What follows is a table of formation energy and band gap for 8 crystals of space group Fd-3m, all of it calculated with PBE in ABINIT 10.8.3.

| crystal | formation energy (eV/atom) | band gap (eV) |
|---|---|---|
| SiO2 | -2.7588 | 5.42 |
| CsAlO2 | -2.4848 | 4.31 |
| CsAlS2 | -1.0933 | 1.74 |
| Si3N4 | -0.9548 | 3.37 |
| TiVC2 | -0.6968 | 0.00 |
| CsOs2S6 | -0.1213 | 0.00 |
| RbOs2S6 | -0.1056 | 0.00 |
| KOs2S6 | -0.0928 | 0.00 |

As a rule of thumb, the band gap and the formation energy pull in opposite directions here: where the band gap is larger, the formation energy tends to be lower. The rule does not hold for Si3N4 compared with CsAlS2. Its band gap is larger (3.37 eV versus 1.74 eV), but its formation energy is higher (-0.9548 eV/atom versus -1.0933 eV/atom). Band gaps from PBE tend to fall below the measured ones.